## Crystals of space group P-62m compared by elastic constant C33, density and elastic constant C13

The table below lists the elastic constant C33, density and elastic constant C13 of 9 crystals of space group P-62m, as calculated with PBEsol in VASP.

```
crystal      C33 (GPa)  density (g/cm³)  C13 (GPa)
Ta2WN3           653.4            14.66        221
Pd5Mo            398.3            11.97        156
Zr3Al3Cu2Pt      218.2             7.50        112
LiRuP            145.0             6.22        122
ThCs2F6          116.6             5.98         22
Ca3Ag3As2P       128.0             5.72         45
SrAs              70.5             4.51         26
CaCuP            169.1             4.42         57
Mg4AsBr3Cl2       80.5             3.05         12
```

By and large, elastic constant C33 and elastic constant C13 rise together in this table, with a higher elastic constant C33 usually meaning a higher elastic constant C13. The tendency has exceptions. One is Zr3Al3Cu2Pt, which has a higher elastic constant C33 than LiRuP (218.2 GPa against 145.0 GPa) but an elastic constant C13 of 112 GPa, lower than the 122 GPa of LiRuP. Among the crystals listed, 3 contain arsenic. Their elastic constant C13 averages 28 GPa, compared with 115 GPa for the others. No crystal in the table exceeds Ta2WN3 in elastic constant C13, which reaches 221 GPa there, and none falls below Mg4AsBr3Cl2, at 12 GPa.